### Results for crystals of space group R-3 that contain oxygen: band gap and effective electron mass

The table lists the band gap and effective electron mass of 8 crystals of space group R-3 that contain oxygen, which we calculate with PBEsol in CP2K 2026.2. Before these calculations, r2SCAN relaxes all crystal structures. The column of mean atomic masses needs no calculation, since the formula fixes it.

```
crystal    mean atomic mass (u)  band gap (eV)  electron mass (mₑ)
Cu2WSnO6                  52.56            0.5                0.88
CaZnC2O6                  22.55            4.0                0.98
Na2WSnO6                  44.45            2.8                0.58
CaCdC2O6                  27.25            3.5                0.84
CaMgC2O6                  18.44            5.1                1.87
Sc3AlO6                   25.78            4.0                2.47
HfZnO3                    58.37            3.8                0.39
MgAg2C2O6                 32.73            1.2                0.59
```

CaMgC2O6 has the largest band gap in the table, 5.1 eV, and Cu2WSnO6 has the smallest band gap, 0.5 eV. Crystals with a higher mean atomic mass mostly have a smaller band gap. HfZnO3 and MgAg2C2O6 go against this tendency. The mean atomic mass of HfZnO3 is higher (58.37 u against 32.73 u), yet its band gap is larger (3.8 eV against 1.2 eV). Among the crystals that contain calcium, 3 in all, the mean band gap is 4.2 eV. For the rest it is 2.5 eV. With PBEsol, calculated band gaps tend to fall below measured values.